## Volume per atom, maximum atomic spin moment and band gap on the k-point mesh in a set of crystals that contain chromium

The table below lists the volume per atom, maximum atomic spin moment and band gap on the k-point mesh of 10 crystals that contain chromium, calculated with PBE+U in VASP. A gap below 0.1 eV counts as zero.

```
crystal	volume per atom (Å³)	max. spin moment of an atom (μB)	gap on the k-point mesh (eV)
CrCo6O8 (P-1)	10.24	2.88	0.0
CrAgPdF6 (P-31c)	13.87	2.88	0.5
RbCrSi3O8 (P-1)	14.84	2.90	2.3
Ba2SrCr3O9 (P1)	13.34	2.14	1.0
Na2TiCr2O7 (Fmmm)	11.44	2.42	0.3
Na2V3CrO8 (P1)	12.07	3.65	1.2
CrCo2O5 (Cmcm)	10.23	2.59	0.0
Ba2CrSO6 (I4/mmm)	12.69	3.71	1.4
Na2Ti7Cr2O19 (C2/m)	11.84	2.21	0.9
Na3CrO3 (P2_13)	17.39	2.87	1.1
```

The band gap on the k-point mesh and the volume per atom show a broad tendency to go together. Crystals with a larger band gap on the k-point mesh mostly also have a larger volume per atom. The trend does not hold for all pairs. The band gap on the k-point mesh of Na2V3CrO8 is larger than that of CrAgPdF6 (1.2 eV against 0.5 eV), but its volume per atom is smaller (12.07 Å³ against 13.87 Å³).